Calculated bulk modulus, Poisson's ratio and longitudinal speed of sound of crystals that contain gold

The table below lists the bulk modulus, Poisson's ratio and longitudinal speed of sound of 14 crystals that contain gold, all calculated with EAM in LAMMPS 22 Jul 2025.

| crystal | bulk modulus (GPa) | Poisson's ratio | longitudinal speed of sound (km/s) |
|---|---|---|---|
| AgAu2Pt3 (C2) | 217.85 | 0.406 | 3.8 |
| AuPd4 (R-3m) | 184.86 | 0.393 | 4.2 |
| CoAu4 (I4/m) | 178.20 | 0.405 | 3.6 |
| Au7Pd (Fm-3m) | 170.71 | 0.416 | 3.4 |
| CuAu7 (Fm-3m) | 165.45 | 0.408 | 3.4 |
| CuAu3 (Cu3Au type) | 157.33 | 0.389 | 3.5 |
| Au5Mo (P-3m1) | 155.08 | 0.422 | 3.3 |
| Ag2Au2Pt (P2/m) | 151.49 | 0.388 | 3.5 |
| Fe3Ni8Au (Pmmm) | 149.36 | 0.330 | 4.8 |
| Ni3Au (Cu3Au type) | 145.77 | 0.347 | 4.1 |
| Ni3Au (Pmmm) | 136.82 | 0.361 | 3.9 |
| Cu2AgAu (P4/mmm) | 125.81 | 0.396 | 3.6 |
| Au3Pb (Cu3Au type) | 108.37 | 0.422 | 2.8 |
| Al12AgAu3 (Im-3m) | 90.86 | 0.377 | 4.4 |

Splitting the table in two, we find a mean Poisson's ratio of 0.346 for the 3 crystals that contain nickel and of 0.402 for the rest. Crystals with a higher longitudinal speed of sound mostly have a lower Poisson's ratio. AgAu2Pt3 and CuAu3 go against the tendency. Although the longitudinal speed of sound of AgAu2Pt3 is higher (3.8 km/s versus 3.5 km/s), its Poisson's ratio is higher than that of CuAu3 (0.406 versus 0.389).